## Crystals of the CdI2 type and their maximum zone-centre phonon frequency without LO shift, minimum optical phonon frequency, lattice parameter c and density

This page gathers maximum zone-centre phonon frequency without LO shift, minimum optical phonon frequency, lattice parameter c and density for 8 crystals of the CdI2 type. None of these numbers are measured. They come from rVV10 calculations run in VASP.

```
crystal  max. phonon at Γ, no LO shift (cm⁻¹)  min. optical phonon at Γ (cm⁻¹)   c (Å)  density (g/cm³)
SiS2                                      540                              220  5.8214            2.741
SnS2                                      314                              183  5.8320            4.298
HfS2                                      323                              137  5.8420            5.927
TiTe2                                     248                               94  6.6300            5.973
HfSe2                                     206                               83  6.2068            7.200
PtS2                                      318                              273  5.0350            7.504
HfTe2                                     169                               83  6.7669            7.607
IrTe2                                     154                              110  5.5844            9.483
```

On the whole, a higher maximum zone-centre phonon frequency without LO shift goes with a lower density in this table. Expect some exceptions. An example that breaks the pattern: PtS2 (maximum zone-centre phonon frequency without LO shift 318 cm⁻¹, density 7.504 g/cm³) and TiTe2 (maximum zone-centre phonon frequency without LO shift 248 cm⁻¹, density 5.973 g/cm³). Although the maximum zone-centre phonon frequency without LO shift of PtS2 is higher, its density is higher. SnS2 and PtS2 almost match in maximum zone-centre phonon frequency without LO shift, at 314 cm⁻¹ and 318 cm⁻¹, but differ clearly in density, at 4.298 g/cm³ and 7.504 g/cm³.